Elastic constant C11 and band gap for a set of crystals that contain arsenic

The elastic constant C11 and band gap of 6 crystals that contain arsenic were computed with Quantum ESPRESSO, using PBEsol, and are shown in the following table.

```
crystal,structure,C11 (GPa),band gap (eV)
TaAs2,I4/mmm,268,0.0
VNiAs,half-Heusler,203,0.0
MnPtAs,half-Heusler,155,0.0
B2BiAs,P-4m2,237,0.2
KAsS2,R-3m,98,1.0
NaAsF6,Fm-3m,51,4.9
```

As a rule, the elastic constant C11 is lower where the band gap is larger, though the rule is not strict. Compare B2BiAs with MnPtAs. The band gap of B2BiAs is larger (0.2 eV against 0.0 eV), while its elastic constant C11 is higher (237 GPa against 155 GPa), contrary to the tendency.